### Copper-doped crystals: substitution energy and change in volume per atom

Calculated substitution energy and change in volume per atom of 19 copper-doped crystals. Method r2SCAN, program VASP 6.6.1.

```
crystal   crystal structure                      defect  substitution energy (eV)  change in volume (%)
ZrHfO4               I4_1/a  Cu-doped, cell of 24 atoms                    11.975                -1.044
Al2O3                  R-3c  Cu-doped, cell of 40 atoms                     7.267                 0.774
Mg3CdO4               P-4m2  Cu-doped, cell of 32 atoms                     4.902                -0.296
ZnGeO3                  R3c  Cu-doped, cell of 40 atoms                     2.485                 0.024
ZnF2                 rutile  Cu-doped, cell of 24 atoms                     2.429                -0.306
RuReB4                P-6m2  Cu-doped, cell of 24 atoms                     2.337                -0.291
CoIrSi4              P4/mmm  Cu-doped, cell of 24 atoms                     1.819                -0.750
BeCo              CsCl type  Cu-doped, cell of 32 atoms                     1.731                 2.781
Ti3Au                 Pm-3n  Cu-doped, cell of 32 atoms                     1.463                -0.715
Cr2CoO4              spinel  Cu-doped, cell of 28 atoms                     1.396                -0.141
Al4RhRu3              Im-3m  Cu-doped, cell of 32 atoms                     1.299                -0.164
BaPd2           cubic Laves  Cu-doped, cell of 24 atoms                     1.083                -0.503
SrZn2P2               P-3m1  Cu-doped, cell of 30 atoms                     0.895                -0.876
ZrAu2                I4/mmm  Cu-doped, cell of 27 atoms                     0.840                -0.808
ZrNi2Si2             I4/mmm  Cu-doped, cell of 25 atoms                     0.743                 0.484
PtIrMo6                Pm-3  Cu-doped, cell of 32 atoms                     0.694                -0.588
TiCrP                 P-62m  Cu-doped, cell of 27 atoms                     0.568                 0.544
YAlNi                 P-62m  Cu-doped, cell of 27 atoms                     0.306                 0.619
Pt                      fcc  Cu-doped, cell of 27 atoms                    -0.570                -0.797
```

Cu-doped ZrHfO4 has the highest substitution energy (11.975 eV), and Cu-doped Pt has the lowest substitution energy (-0.570 eV). Here, knowing change in volume per atom says little about substitution energy. Crystals that contain oxygen (5 of them) average 5.605 eV in substitution energy, against 1.117 eV for the others. The energies given are for neutral defects, where atoms are exchanged with the pure elements.